### Films that contain lanthanum, with calculated mean nearest-neighbour distance and electron affinity

The mean nearest-neighbour distance and electron affinity listed here for 7 films that contain lanthanum are calculated values. We obtained them with r2SCAN+D3(BJ)-ATM in the unnamed plane-wave code.

```
crystal	crystal structure	film	mean nearest-neighbour distance (Å)	electron affinity (eV)
LaTaO4(010)	P2/c	5.7 Å	1.962	2.2
LaScO3(001)	Pnma	11.3 Å	2.123	1.7
LaYO3(11-20)	P-3m1	3.8 Å	2.170	1.2
La2O3(0001)	P-3m1	18.6 Å	2.429	1.4
LaBiO4(001)	C2/c	6.2 Å	2.133	4.4
LaAlO3(11-20)	R-3c	10.7 Å	1.968	2.2
La5As4P(010)	Immm	12.2 Å	3.016	3.7
```

La5As4P(010) has the largest mean nearest-neighbour distance in the table, at 3.016 Å. The smallest mean nearest-neighbour distance belongs to LaTaO4(010), at 1.962 Å. We see no clear connection between the mean nearest-neighbour distance and the electron affinity of these crystals. Compare LaYO3(11-20) and LaBiO4(001). Their mean nearest-neighbour distances, 2.170 Å and 2.133 Å, are close, while their electron affinities are not: 1.2 eV for LaYO3(11-20), 4.4 eV for LaBiO4(001).